Calculated minimum optical phonon frequency, lattice parameter a, formation energy and elastic constant C12 for crystals of space group Pn-3m that contain oxygen

The table lists minimum optical phonon frequency, lattice parameter a, formation energy and elastic constant C12 for 6 crystals of space group Pn-3m that contain oxygen. All values are calculated with MACE-MPA-0 in MACE.

| crystal | min. optical phonon at Γ (cm⁻¹) | a (Å) | formation energy (eV/atom) | C12 (GPa) |
|---|---|---|---|---|
| Cu2O | 56.97 | 4.292 | -0.4886 | 107 |
| Ag2O | 29.05 | 4.834 | -0.1809 | 59 |
| In2O | -90.90 | 5.109 | -0.5425 | 36 |
| K3LiO2 | -230.97 | 6.240 | -1.0748 | 7 |
| Rb3LiO2 | -221.34 | 6.601 | -0.9362 | 5 |
| Na2O | -99.81 | 5.023 | -1.0474 | 34 |

Elastic constant C12 is highest for Cu2O (107 GPa) and lowest for Rb3LiO2 (5 GPa). Mostly, a crystal with a larger lattice parameter a has a lower elastic constant C12. For In2O the lattice parameter a is larger than for Na2O (5.109 Å, 5.023 Å), but the elastic constant C12 is higher (36 GPa, 34 GPa).

Any negative frequency in the table represents an imaginary phonon mode, meaning that the structure cannot be stable in this form.